# Table of density, mean nearest-neighbour distance and net spin moment per atom for crystals of four elements

Here we collect 6 crystals of four elements and list their density, mean nearest-neighbour distance and net spin moment per atom. All values were calculated with PBE, using VASP 6.6.1.

```
crystal,structure,density (g/cm³),mean nearest-neighbour distance (Å),net moment per atom (μB)
Mn2CuAuSb2,Cm,8.3,2.6581,0.0
LiCuPO4,R-3,3.4,1.6658,0.0
HfMn2SnO6,R3,6.9,2.0713,0.0
Hf3CrC2N2,P4mm,11.4,2.1684,0.3
TaVFe2O8,Amm2,5.0,1.8156,0.8
FeNiPd2O4,C2/m,7.5,1.9476,0.2
```

You will see that mean nearest-neighbour distance and density tend to rise together: where the mean nearest-neighbour distance is larger, the density is mostly higher as well. The tendency does not hold everywhere. Take Mn2CuAuSb2 and Hf3CrC2N2: Mn2CuAuSb2 has the larger mean nearest-neighbour distance, 2.6581 Å against 2.1684 Å, but its density of 8.3 g/cm³ is lower than the 11.4 g/cm³ of Hf3CrC2N2. The mean nearest-neighbour distance runs from 1.6658 Å for LiCuPO4 up to 2.6581 Å for Mn2CuAuSb2.